# Formation energy and band gap of crystals that contain oxygen

For 6 crystals that contain oxygen, the formation energy and band gap given below were calculated with r2SCAN, using VASP. The column of mean atomic mass depends only on the formula of each crystal, not on the calculations.

| crystal | mean atomic mass (u) | formation energy (eV/atom) | band gap (eV) |
|---|---|---|---|
| CsKTl2O2 (P-1) | 102.13 | −1.103 | 1.64 |
| Ba3In2Te3O3 (Imm2) | 97.49 | −1.619 | 0.00 |
| Sr6GaBiO2 (P4/mmm) | 83.64 | −1.605 | 0.00 |
| ScBiO3 (P3m1) | 60.39 | −2.388 | 1.93 |
| CsSe2O6 (Fd-3m) | 42.98 | −0.781 | 0.00 |
| TiSi3O8 (I-42d) | 21.68 | −3.082 | 4.69 |

Crystals with a larger band gap generally have a lower formation energy. Contrary to this tendency, the formation energy of CsKTl2O2 (−1.103 eV/atom) is higher than that of Ba3In2Te3O3 (−1.619 eV/atom), even though the band gap of CsKTl2O2 (1.64 eV) is larger than that of Ba3In2Te3O3 (0.00 eV).

Some of the crystals considered exist only on paper, and calculations of this type do not show whether all of them can be produced.